For 10 crystals that contain chlorine we have calculated the minimum direct gaps with rev-vdW-DF2, using CP2K, and the results are collected in the following table. The mean atomic mass in the table is not a result of the calculations but follows directly from the formula.

| crystal | structure | mean atomic mass (u) | minimum direct gap (eV) |
|---|---|---|---|
| Li4NCl | R-3m | 13 | 1.822 |
| LiCl | rock salt | 21 | 6.316 |
| ZnCl2 | R-3m | 45 | 4.100 |
| CuCl | zinc blende | 49 | 0.305 |
| Ga2PCl | P-6m2 | 51 | 0.652 |
| Cs2Ca2BrCl5 | Cmmm | 60 | 4.963 |
| CsGeCl3 | cubic perovskite | 62 | 1.015 |
| CsRbYTlCl6 | F-43m | 72 | 3.955 |
| Ba2TlPCl2 | P-6m2 | 97 | 0.495 |
| Cs2Pb2Br3Cl3 | R-3m | 103 | 1.864 |

Setting the minimum direct gap beside the mean atomic mass, we see no recognizable trend in the values of this table. The minimum direct gap ranges from 0.305 eV for CuCl up to 6.316 eV for LiCl.